Tellurium vacancies: outward shift of the neighbours, maximum shift of a host atom, defect formation energy and gap between filled and empty levels

The table below lists the outward shift of the neighbours, maximum shift of a host atom, defect formation energy and gap between filled and empty levels of 7 tellurium vacancies, all calculated with PBEsol in GPAW.

<table>
<tr><th>crystal</th><th>crystal structure</th><th>defect</th><th>mean outward shift of neighbours (Å)</th><th>max. shift of a host atom (Å)</th><th>defect formation energy (eV)</th><th>gap between filled and empty levels (eV)</th></tr>
<tr><td>ZnCd5Te6</td><td>P31m</td><td>Te vacancy (site 1 of 3), cell of 35 atoms</td><td>−0.32</td><td>1.2</td><td>2.6</td><td>1.08</td></tr>
<tr><td>GeTe</td><td>R3m</td><td>Te vacancy, +1.6% biaxial strain in the (0001) plane, cell of 31 atoms</td><td>−0.22</td><td>0.8</td><td>1.8</td><td>0.43</td></tr>
<tr><td>Ga2Tl2Te3Se</td><td>Fmm2</td><td>Te vacancy (site 2 of 2), cell of 31 atoms</td><td>−0.17</td><td>0.4</td><td>1.9</td><td>0.21</td></tr>
<tr><td>InSb3Te6</td><td>–</td><td>Te vacancy (site 1 of 6), sheet, cell of 19 atoms</td><td>0.12</td><td>0.3</td><td>1.2</td><td>0.00</td></tr>
<tr><td>BiSbTe3</td><td>–</td><td>Te vacancy (next to 4 Bi and 2 Sb), sheet, cell of 19 atoms</td><td>−0.16</td><td>0.3</td><td>1.8</td><td>0.13</td></tr>
<tr><td>Rb2Te</td><td>antifluorite</td><td>Te vacancy, cell of 23 atoms</td><td>0.06</td><td>0.1</td><td>3.5</td><td>0.47</td></tr>
<tr><td>KLiTe</td><td>P4/nmm</td><td>Te vacancy, +1.5% biaxial strain in the (001) plane, cell of 23 atoms</td><td>−0.03</td><td>0.1</td><td>3.9</td><td>0.80</td></tr>
</table>

The largest gap between filled and empty levels in the table belongs to the Te vacancy in ZnCd5Te6 (1.08 eV). The smallest gap between filled and empty levels belongs to the Te vacancy in InSb3Te6 (0.00 eV). On the whole, gap between filled and empty levels and defect formation energy go together here: where the gap between filled and empty levels is larger, the defect formation energy is usually higher too. Exceptions exist. For the Te vacancy in ZnCd5Te6, the gap between filled and empty levels is 1.08 eV and the defect formation energy 2.6 eV, for the Te vacancy in Rb2Te they are 0.47 eV and 3.5 eV, so the gap between filled and empty levels of the Te vacancy in ZnCd5Te6 is larger while its defect formation energy is lower. Defects are treated as neutral, with energies taken relative to the pure elements as the source and sink of atoms.